## Density and net spin moment per atom of crystals of four elements

Below you'll find 9 crystals of four elements with their density and net spin moment per atom. These are calculated values. The method was PBE, run in VASP. The mean atomic mass is simply taken from the composition.

```
crystal     structure  density (g/cm³)  mean atomic mass (u)  net moment per atom (μB)
NaLiFe4O6       P-3m1              4.8                  29.1                       1.5
DyY2ClO4       P4/mmm              5.3                  55.0                       0.6
MnZn2CdO4        P3m1              5.5                  45.3                       0.6
Ba2TaCoO6      P4/mmm              7.5                  61.1                       0.3
Ca2ZrFeO6       Fm-3m              4.5                  32.3                       0.2
RbAlCuN2        P-4m2              3.9                  40.8                       0.1
Cs2TlNiF6       Fm-3m              5.6                  64.3                       0.1
TiNi6SiGe5      P-6m2              7.7                  60.9                       0.1
SrZrFe2O6         R32              5.5                  38.7                       0.0
```

For density, TiNi6SiGe5 is at the top with 7.7 g/cm³. RbAlCuN2 is at the bottom with 3.9 g/cm³. Crystals with a higher density mostly have a higher mean atomic mass as well. It is a tendency, not a strict rule. NaLiFe4O6 is one case that doesn't fit. Its density of 4.8 g/cm³ is higher than the 3.9 g/cm³ of RbAlCuN2. Its mean atomic mass of 29.1 u is lower than the 40.8 u of RbAlCuN2. The atoms of RbAlCuN2 are heavier than those of NaLiFe4O6. Even so, RbAlCuN2 is less dense. Each atom in RbAlCuN2 has 17.256 Å³ of space, against 10.149 Å³ in NaLiFe4O6. Since density is mean atomic mass divided by volume per atom, the extra room outweighs the extra mass. TiNi6SiGe5 and Cs2TlNiF6 form a further exception. TiNi6SiGe5 has 7.7 g/cm³ for its density and Cs2TlNiF6 has 5.6 g/cm³, so the density of TiNi6SiGe5 is higher. Even so, TiNi6SiGe5 has a mean atomic mass of 60.9 u, which is lower than the 64.3 u of Cs2TlNiF6. The lower density of Cs2TlNiF6 comes from how much room its atoms take. Its volume per atom is 18.949 Å³, compared with 13.163 Å³ for TiNi6SiGe5. This holds even though its atoms are heavier. Density is mean atomic mass divided by volume per atom, and here the volume ratio is larger than the mass ratio.

Keep in mind that these calculations say nothing about whether each crystal can actually be made. A few are known only on paper.